Band gaps of crystals of two elements

Calculated with r2SCAN+D4 in VASP, the band gaps of 10 crystals of two elements are listed here. The structures used here had been relaxed with PBEsol. Mean atomic mass needs no calculation and is derived from the formula.

```
crystal           band gap (eV)  mean atomic mass (u)
SiO2 (rutile)               6.4                 20.03
SiO2 (P6_222)               6.1                 20.03
LaCl3 (P6_3/m)              4.6                 61.31
SiO2 (fluorite)             2.7                 20.03
SiC (P6_3mc)                2.4                 20.05
SrTe (rock salt)            2.0                107.61
InBr (Cmcm)                 0.9                 97.36
InSb (Immm)                 0.0                118.29
In5Ag3 (Amm2)               0.0                112.21
ErSi2 (P6/mmm)              0.0                 74.48
```

For the 3 crystals that contain oxygen, the band gap averages 5.1 eV. The remaining crystals average 1.4 eV. Band gap and mean atomic mass tend to move in opposite directions in this table. SrTe and ErSi2 go against this tendency. The band gap of SrTe is 2.0 eV and that of ErSi2 is 0.0 eV, but the mean atomic mass of SrTe, 107.61 u, is higher than that of ErSi2, 74.48 u.